Calculated Young's modulus and formation energy for crystals that contain silicon

Below are Young's modulus and formation energy for 12 crystals that contain silicon. All numbers come from MACE-MPA-0 calculations run in MACE.

| crystal | structure | Young's modulus (GPa) | formation energy (eV/atom) |
|---|---|---|---|
| Hf4TiSi2SnO16 | P-4m2 | 174 | -3.13 |
| SiCO4 | P1 | 91 | -1.92 |
| NiSi | CsCl type | 47 | -0.28 |
| Zr6HfTaSi8 | Pm | 256 | -0.87 |
| HfSiSn2O8 | P-1 | 285 | -2.36 |
| AlNi12SiGe2 | I4/mmm | 210 | -0.36 |
| PtIrSiGe | Pm | 194 | -0.55 |
| Zr3HfSi2C2 | Pm | 212 | -0.40 |
| SiSn5C6 | P31m | 157 | 0.58 |
| SiGeO4 | C222_1 | 58 | -2.38 |
| Ir2SiGe | P2_1/m | 223 | -0.52 |
| Hf3Si3N8 | C2 | 151 | -1.23 |

Within this set, the formation energy cannot be read off from the Young's modulus. The formation energy ranges from -3.13 eV/atom for Hf4TiSi2SnO16 to 0.58 eV/atom for SiSn5C6.